We calculate the minimum direct gaps of 10 crystals that contain tungsten with LDA in GPAW, and the following table reports the results. We take the crystal structures from relaxations carried out beforehand with PBE+D3(BJ). The column of mean atomic masses follows from the formulas and owes nothing to the calculations.

```
crystal	structure	minimum direct gap (eV)	mean atomic mass (u)
WMoSe4	C2/m	1.2	99.3
WTeSe	R3m	1.5	130.1
WMo3S8	Cm	1.4	60.7
W4Se7S	P3m1	1.1	110.0
WSe2	P6_3/mmc	1.5	113.9
WSeS	C2/m	1.3	98.3
W2TeS3	Pmn2_1	1.1	98.6
WS2	P6_3/mmc	1.8	82.7
WMoSe4	P-3m1	1.3	99.3
W2MoSe3S3	Cm	1.4	88.5
```

The data reveal no systematic link between the mean atomic mass and the minimum direct gap.